# Calculated values of minimum direct gap and surface energy: films with (110) faces that contain carbon

The following values of minimum direct gap and surface energy for 9 films with (110) faces that contain carbon are calculated, not measured. The calculations used PBE as implemented in GPAW 26.7.0.

| crystal | crystal structure | film | minimum direct gap (eV) | surface energy (J/m²) |
|---|---|---|---|---|
| SrCO3(110) | Pnma | 11.2 Å | 3.48 | 0.52 |
| NaC(110) | I4_1/acd | 4.8 Å | 3.72 | 0.38 |
| YIrC2(110) | Amm2 | 8.5 Å | 0.34 | 1.22 |
| HfC(110) | zinc blende | 14.3 Å | 0.39 | 1.96 |
| SiCO4(110) | C222_1 | 13.5 Å | 3.16 | 0.03 |
| TiC(110) | zinc blende | 10.0 Å | 0.51 | 1.88 |
| Si2GeC(110) | Pmc2_1 | 12.0 Å | 0.95 | 0.56 |
| SiSnC2(110) | I-42d | 10.1 Å | 0.65 | 2.28 |
| SrC2(110) | I4/mmm | 14.6 Å | 1.97 | 0.34 |

As a rule, though not always, a larger minimum direct gap comes with a lower surface energy. SiSnC2(110) does not follow this pattern: its minimum direct gap is larger than that of YIrC2(110) (0.65 eV against 0.34 eV), yet its surface energy is higher (2.28 J/m² against 1.22 J/m²). Of the crystals listed, SiSnC2(110) has the highest surface energy (2.28 J/m²) and SiCO4(110) the lowest (0.03 J/m²).